**A look at the change in volume per atom, gap between filled and empty levels and distance to the site's neighbours of point defects in crystals that contain oxygen**

Using the unnamed code and PBEsol, I worked out the change in volume per atom, gap between filled and empty levels and distance to the site's neighbours of 16 point defects in crystals that contain oxygen. The results are gathered in the table.

```
crystal,crystal structure,defect,change in volume (%),gap between filled and empty levels (eV),mean distance to neighbours (Å)
GeO2,P3_121,16.7% Se,20.6,1.64,2.3154
BeO,P4_2/mnm,"Sb-doped, cell of 64 atoms",4.4,0.72,2.1862
Bi2SeO2,I4/mmm,"C-doped, cell of 25 atoms",3.3,0.44,3.6086
SnO2,rutile,3.12% Se,3.0,0.44,2.4544
GaAgO2,Pna2_1,"Pb-doped, cell of 32 atoms",2.9,0.00,2.1797
Al4CO4,Cmc2_1,6.25% Pb,2.4,0.38,2.2681
V2Mn2O7,C2/m,"Zr-doped, cell of 33 atoms",2.3,0.00,1.9701
TaNO,P2_1/c,"Zr-doped, cell of 24 atoms",1.4,0.00,2.1666
Mg2Pd3O8,P6_3mc,"Au-doped, cell of 26 atoms",1.3,0.00,2.1133
PbO2,Pbcn,"Bi-doped, cell of 24 atoms",1.2,0.00,2.1506
Ga3InCu4O8,P-3m1,4.17% Cl,1.0,0.00,2.1307
HfO2,rutile,6.25% N,0.8,0.58,2.1332
HfTiO4,P2_1/m,"N-doped, cell of 24 atoms",0.1,0.44,2.1167
Ba2CuO2F,R-3m,"Ni-doped, cell of 42 atoms",-0.2,0.00,1.7498
MgZn4Cd3O8,Cm,12.5% Cu,-0.4,0.00,1.9884
ZrSiO4,Imm2,"25% Sb, −1.5% biaxial strain in the (110) plane",-1.2,0.57,1.9649
```

Crystals with a larger change in volume per atom mostly turn out to have a larger distance to the site's neighbours as well. The tendency does not hold for Zr-doped V2Mn2O7 compared with HfO2 with 6.25% N. Although the change in volume per atom of Zr-doped V2Mn2O7 is larger (2.3 % against 0.8 %), its distance to the site's neighbours, 1.9701 Å, is smaller than the 2.1332 Å of HfO2 with 6.25% N. GeO2 with 16.7% Se has the largest change in volume per atom here (20.6 %), while ZrSiO4 with 25% Sb sits at the other end with -1.2 %.